## Crystals of space group P-3m1: shear modulus, minimum optical phonon frequency and elastic constant C11

We run SevenNet with SevenNet-l3i5 on 8 crystals of space group P-3m1 and report their calculated shear modulus, minimum optical phonon frequency and elastic constant C11 in the table.

\begin{tabular}{lrrr}
\hline
crystal & shear modulus (GPa) & min. optical phonon at Γ (cm⁻¹) & C11 (GPa) \\
\hline
AlGaAu2O4 & 57.61 & 53.61 & 243.33 \\
AlGaAg2O4 & 48.34 & 41.18 & 237.02 \\
Ag3Bi2SbSe6 & 15.25 & -42.26 & 82.88 \\
Hf3Mo3Si2C4 & 90.02 & 50.59 & 321.62 \\
SrHfI2 & 25.22 & 61.13 & 78.64 \\
Ba3Nb2PbO9 & 37.28 & -96.44 & 166.80 \\
AlGa3Cu4O8 & 58.89 & 31.80 & 221.51 \\
AlGaCu2O4 & 64.07 & 61.01 & 239.10 \\
\hline
\end{tabular}

A higher elastic constant C11 tends to go with a higher shear modulus in this set. One exception involves AlGaAu2O4 and AlGa3Cu4O8. The elastic constant C11 of AlGaAu2O4 is higher (243.33 GPa against 221.51 GPa), but its shear modulus is lower (57.61 GPa against 58.89 GPa).

The shear modulus reaches its maximum for Hf3Mo3Si2C4 (90.02 GPa) and its minimum for Ag3Bi2SbSe6 (15.25 GPa). Stepping down the group, as in AlGaCu2O4 64.07 GPa, AlGaAg2O4 48.34 GPa, AlGaAu2O4 57.61 GPa, gives no consistent change in the shear modulus. Negative numbers in the phonon table mark imaginary frequencies. Where one appears, the structure is not stable in the form given. The calculations do not tell whether each of these crystals can actually be made. Some of them exist only on paper.